This table holds calculated maximum atomic spin moment, formation energy and lattice parameter a for 12 crystals of the CsCl type. The method is PBEsol, the program VASP 6.6.1.

| crystal | max. spin moment of an atom (μB) | formation energy (eV/atom) | a (Å) |
|---|---|---|---|
| GdZn | 6.940 | -0.349 | 3.537 |
| MnGa | 2.787 | 0.018 | 2.981 |
| ZnCo | 0.653 | 0.019 | 2.833 |
| CoSn | 0.631 | 0.077 | 3.104 |
| LaSm | 5.631 | 0.092 | 4.073 |
| FePd | 3.037 | 0.110 | 2.999 |
| ZnFe | 2.013 | 0.116 | 2.876 |
| CoNi | 1.651 | 0.170 | 2.761 |
| CrFe | 1.181 | 0.172 | 2.787 |
| CuRh | 0.674 | 0.181 | 2.931 |
| MnAg | 3.844 | 0.403 | 3.159 |
| ScV | 2.179 | 0.405 | 3.345 |

The highest formation energy in the table belongs to ScV, 0.405 eV/atom, the lowest to GdZn, -0.349 eV/atom. Across this table, formation energy and maximum atomic spin moment are not clearly related. For the 3 crystals that contain zinc, the mean formation energy is -0.071 eV/atom. For the rest it is 0.181 eV/atom.